UPET 0.3.1 was used with PET-OMAD-S to calculate Young's modulus and bulk modulus. The calculations cover 10 crystals of three elements. The table below gives the results. The column for mean atomic mass does not come from the calculations. It is derived from the formula of each crystal.

| crystal | mean atomic mass (u) | Young's modulus (GPa) | bulk modulus (GPa) |
|---|---|---|---|
| TiSnSe4 (Imma) | 80 | 49.8 | 36.0 |
| Ga3InSb4 (R3m) | 101 | 60.2 | 45.7 |
| CaInGe (P-62m) | 76 | 48.7 | 48.5 |
| Li2CuP (P6_3/mmc) | 27 | 112.0 | 62.1 |
| Al6P5N (P31m) | 28 | 111.0 | 94.1 |
| Cu3AuGe4 (P2/m) | 85 | 63.7 | 105.7 |
| Nb4AsP3 (C2) | 67 | 227.8 | 173.1 |
| InNi3N (Pm-3m) | 61 | 184.3 | 194.0 |
| Ti3C2N (Immm) | 30 | 421.0 | 259.0 |
| Ti3MoN4 (P-6m2) | 37 | 484.9 | 277.4 |

The bulk modulus is highest for Ti3MoN4 (277.4 GPa) and lowest for TiSnSe4 (36.0 GPa). As a rule, the bulk modulus is higher in crystals whose Young's modulus is higher. The tendency does not hold for every pair. For Li2CuP, the Young's modulus is higher than for Cu3AuGe4 (112.0 GPa and 63.7 GPa), but the bulk modulus is lower (62.1 GPa and 105.7 GPa). The mean bulk modulus is 206.1 GPa for the 4 crystals that contain nitrogen and 78.5 GPa for all others.